**Computed surface energy and mean nearest-neighbour distance for films with (0001) faces**

The table that follows reports the surface energy and mean nearest-neighbour distance of 11 films with (0001) faces, each calculated with PET-OMat-S in UPET 0.3.1.

\begin{tabular}{lrrrr}
\hline
crystal & crystal structure & film & surface energy (J/m²) & mean nearest-neighbour distance (Å) \\
\hline
Ni3S2(0001) & R32 & 7.0 Å & 1.1 & 2.2149 \\
Rb3As(0001) & P6\_3/mmc & 21.8 Å & 0.1 & 3.6040 \\
LiZn3(0001) & P6\_3/mmc & 4.4 Å & 0.7 & 2.7120 \\
WSi2(0001) & P6\_222 & 11.0 Å & 1.6 & 2.5179 \\
SiO2(0001) & P3\_221 & 7.4 Å & 2.2 & 1.5924 \\
Ge(0001) & hcp & 12.5 Å & 0.4 & 2.8996 \\
MnZn3(0001) & P6\_3/mmc & 4.3 Å & 0.9 & 2.6187 \\
In(0001) & hcp & 15.8 Å & 0.2 & 3.3366 \\
Al(0001) & P6\_3/mmc & 11.8 Å & 0.7 & 2.8397 \\
Zn(0001) & hcp & 9.8 Å & 0.4 & 2.7105 \\
NiIr2(0001) & CdI2 type & 6.4 Å & 2.0 & 2.5437 \\
\hline
\end{tabular}

In general, the mean nearest-neighbour distance is smaller where the surface energy is higher, although the trend is not strict. The trend does not hold for Al(0001) and Zn(0001). Although the surface energy of Al(0001), 0.7 J/m², is higher than that of Zn(0001), 0.4 J/m², its mean nearest-neighbour distance is larger, at 2.8397 Å against 2.7105 Å.